Calculated change in volume per atom and substitution energy for point defects in crystals that contain carbon

Here you will find 14 point defects in crystals that contain carbon together with their change in volume per atom and substitution energy. Every value comes from a PET-OMat-S calculation run in UPET.

```
crystal,crystal structure,defect,change in volume (%),substitution energy (eV)
Si5PbC6,P3m1,"N-doped, cell of 36 atoms",-0.65,-1.1
Nb2InC,P6_3/mmc,"N-doped, cell of 32 atoms",-0.19,-0.7
Zr2W2C3,R3m,"V-doped, cell of 28 atoms",-0.55,-0.5
GeSn2C,P-4m2,"P-doped, cell of 32 atoms",-0.59,-0.4
TaNbC2,P-6m2,"Mo-doped, cell of 36 atoms",-0.64,-0.3
Si2GeC,R3m,"V-doped, cell of 28 atoms",-0.02,-0.3
Ti3Ta3Al2C4,P-3m1,"Zr-doped, cell of 48 atoms",0.69,0.0
Si5SnC6,Pm,"P-doped, cell of 24 atoms",-1.07,1.2
MoSiC2,P6_3mc,"Ga-doped, cell of 32 atoms",1.46,1.4
SiC,zinc blende,"P-doped, cell of 54 atoms",2.10,1.4
VSiC2,R3m,"In-doped, cell of 28 atoms",2.52,1.5
C,I4_1/amd,"P-doped, −1% biaxial strain in the (001) plane, cell of 32 atoms",1.61,3.3
BC2N,Pmm2,"Al-doped, cell of 32 atoms",4.88,4.0
Ti2VCN2,P-3m1,"Bi-doped, cell of 24 atoms",7.86,7.4
```

Crystals with a larger change in volume per atom tend to have a higher substitution energy as well, though not in every case. One exception is N-doped Nb2InC. Its change in volume per atom is larger than that of P-doped Si5SnC6 (-0.19 % against -1.07 %), yet its substitution energy is lower (-0.7 eV against 1.2 eV). The highest substitution energy in this set belongs to Bi-doped Ti2VCN2 (7.4 eV). The lowest belongs to N-doped Si5PbC6 (-1.1 eV).

The defects are neutral, and their energies are for atoms exchanged with the pure elements.